Calculated ionisation energy and band gap of films that contain indium

The table lists ionisation energy and band gap for 9 films that contain indium. All values were calculated with PBE+D3(BJ) in VASP. The crystal structures had been relaxed with a different method, PBEsol, before these calculations.

| crystal | crystal structure | film | ionisation energy (eV) | band gap (eV) |
|---|---|---|---|---|
| AlInO3(10-10) | P6_3/mmc | 8.5 Å | 5.7 | 1.43 |
| AlInAsP(11-20) | P3m1 | 8.2 Å | 5.4 | 1.66 |
| AlIn2As3(100) | Imm2 | 4.2 Å | 5.2 | 1.64 |
| InP(110) | zinc blende | 12.5 Å | 5.2 | 1.14 |
| AlIn2Sb2P(010) | Cm | 6.6 Å | 4.9 | 0.32 |
| Ga2InSb2As(11-20) | P3m1 | 4.3 Å | 4.9 | 1.12 |
| InAs(110) | zinc blende | 17.2 Å | 4.8 | 0.45 |
| In2AsN(110) | – | 9 Å, N at the surface | 4.8 | 0.17 |
| InTe(010) | C2/m | 6.7 Å | 4.8 | 0.17 |

The 4 crystals that contain aluminium have a mean band gap of 1.26 eV, the others a mean of 0.61 eV. Where the band gap is larger, the ionisation energy is usually higher as well. Against this trend, the ionisation energy of AlInAsP(11-20) (5.4 eV) is lower than that of AlInO3(10-10) (5.7 eV), even though the band gap of AlInAsP(11-20) (1.66 eV) is larger than that of AlInO3(10-10) (1.43 eV).